Transverse speeds of sound for a set of crystals of space group P-43m

For this exercise I calculated the transverse speeds of sound of 14 crystals of space group P-43m with r2SCAN, running VASP 6.6.1, and collected the results in the table below. Unlike the other columns, the mean atomic mass needs no calculation beyond the formula.

| crystal | transverse speed of sound (km/s) | mean atomic mass (u) |
|---|---|---|
| GaB3N4 | 7.337 | 19.8 |
| Al4PN3 | 5.700 | 22.6 |
| GaAl3N4 | 5.556 | 25.8 |
| Mg4Se3S | 2.489 | 45.8 |
| Si4Ge3Sn | 3.704 | 56.1 |
| Mn3BeSe4 | 2.309 | 61.2 |
| Si5Sn3 | 3.389 | 62.1 |
| Ga4SbAs3 | 2.841 | 78.2 |
| In4AsP3 | 2.594 | 78.4 |
| Sn5C3 | 2.565 | 78.7 |
| SiGe4Sn3 | 2.781 | 84.3 |
| In4As3N | 2.236 | 87.3 |
| Si3Bi4 | 1.713 | 131.5 |
| MgHg3Te4 | 1.429 | 142.1 |

In most cases, the crystals whose transverse speed of sound is higher are those whose mean atomic mass is lower. There are exceptions, such as Ga4SbAs3 and Mg4Se3S: Ga4SbAs3 has the higher transverse speed of sound (2.841 km/s against 2.489 km/s), yet its mean atomic mass is higher (78.2 u against 45.8 u). Another pair that breaks the pattern is SiGe4Sn3 and Mn3BeSe4. Of the two, SiGe4Sn3 has the higher transverse speed of sound (2.781 km/s against 2.309 km/s), but its mean atomic mass of 84.3 u is higher than the 61.2 u found for Mn3BeSe4. Among the 4 crystals that contain nitrogen, the transverse speed of sound averages 5.207 km/s. The remaining crystals average 2.581 km/s. The transverse speed of sound ranges from 1.429 km/s for MgHg3Te4 up to 7.337 km/s for GaB3N4.